The density of states near the Fermi level and Fermi velocity given here for 10 crystals of space group I4/mmm are computed values. They come from r2SCAN calculations carried out with VASP. All calculations start from structures that PBEsol had already relaxed. The column for mean atomic mass needs no calculation. The formula of each crystal determines it.

```
crystal,DOS within 0.2 eV of the Fermi level (states/eV per atom),mean atomic mass (u),mean Fermi velocity (×10⁵ m/s)
Rh2IrSn,1.11,129.19,2.34
Ti3Ga,0.80,53.33,2.72
TaAl2Ni,0.77,73.40,2.80
Mn3Al,0.65,47.95,3.19
ZrNb2,1.38,92.35,3.51
Hf2Hg,0.69,185.86,3.99
TiAl3,0.41,32.20,4.96
RuSi2,0.52,52.41,5.52
Na3In,0.52,45.95,6.04
ScAu2,0.33,146.30,6.11
```

Crystals with a higher density of states near the Fermi level tend to have a lower Fermi velocity. The trend is not strict. The trend does not hold for ZrNb2 and Ti3Ga. ZrNb2 has a higher density of states near the Fermi level than Ti3Ga (1.38 states/eV per atom and 0.80 states/eV per atom). Its Fermi velocity of 3.51 ×10⁵ m/s is still higher than the 2.72 ×10⁵ m/s of Ti3Ga. Of all crystals listed, ScAu2 has the highest Fermi velocity (6.11 ×10⁵ m/s). Rh2IrSn has the lowest Fermi velocity (2.34 ×10⁵ m/s).